I calculated the bulk modulus and minimum optical phonon frequency of 12 crystals that contain zinc with PBE. The program used was VASP 6.6.1. The results are collected in the table.

```
crystal,structure,bulk modulus (GPa),min. optical phonon at Γ (cm⁻¹)
CsZn2,cubic Laves,13.34,-50.89
MgZn6CdS8,P-42m,65.72,65.60
ZnGeCl6,R-3,27.18,29.34
ZnCd3Te4,P3m1,36.63,23.12
MgZn3Se4,Pm-3m,67.51,30.45
Zn3TeS2,I-4m2,58.45,62.26
ZnIn2O4,spinel,134.89,76.19
ZnHgSeS,Pmm2,53.69,34.78
Zn2HgTe2S,P3m1,43.27,24.23
SrZnSi3,I4mm,65.89,106.23
Zn6Se5S,Cm,58.68,54.88
ZnNi,P4/mmm,147.51,207.02
```

- The bulk modulus and the minimum optical phonon frequency seem to rise together. There may be exceptions to this.
- Comparing MgZn3Se4 and Zn3TeS2 shows an exception. The bulk modulus is higher for MgZn3Se4 (67.51 GPa) than for Zn3TeS2 (58.45 GPa). The minimum optical phonon frequency, however, is lower for MgZn3Se4 (30.45 cm⁻¹) than for Zn3TeS2 (62.26 cm⁻¹).
- Of all crystals in the table, ZnNi has the highest bulk modulus, at 147.51 GPa. CsZn2 has the lowest bulk modulus, at 13.34 GPa.

The phonon frequencies are collected in the table. A frequency below zero in the table is really an imaginary frequency. It tells us that this form of the structure is not stable.